Calculations with PET-OMAD-S in UPET give the Young's modulus and mean nearest-neighbour distance of the 10 crystals of two elements listed here.

<table>
<tr><th>crystal</th><th>structure</th><th>Young's modulus (GPa)</th><th>mean nearest-neighbour distance (Å)</th></tr>
<tr><td>ScB2</td><td>P6/mmm</td><td>405.7</td><td>2.0393</td></tr>
<tr><td>LuB2</td><td>P6/mmm</td><td>323.6</td><td>2.0957</td></tr>
<tr><td>TaW7</td><td>Pm-3</td><td>319.6</td><td>2.5992</td></tr>
<tr><td>Si15C</td><td>Amm2</td><td>138.6</td><td>2.2409</td></tr>
<tr><td>YTe</td><td>NiAs type</td><td>74.3</td><td>3.0595</td></tr>
<tr><td>Ge3Pb</td><td>R3m</td><td>49.5</td><td>2.5331</td></tr>
<tr><td>CaSi2</td><td>P4_332</td><td>36.8</td><td>2.5917</td></tr>
<tr><td>AgSe3</td><td>P4/mmm</td><td>29.4</td><td>2.5760</td></tr>
<tr><td>CsBr</td><td>CsCl type</td><td>22.8</td><td>3.6702</td></tr>
<tr><td>Sr3Ca</td><td>Cu3Au type</td><td>17.8</td><td>4.1028</td></tr>
</table>

Among these crystals, the Young's modulus is highest for ScB2 and lowest for Sr3Ca, at 405.7 GPa and 17.8 GPa respectively. As a rule, a higher Young's modulus goes with a smaller mean nearest-neighbour distance, though the pattern is not strict. The trend does not hold everywhere. Compared with Ge3Pb, TaW7 has a higher Young's modulus (319.6 GPa against 49.5 GPa), but its mean nearest-neighbour distance is larger (2.5992 Å against 2.5331 Å).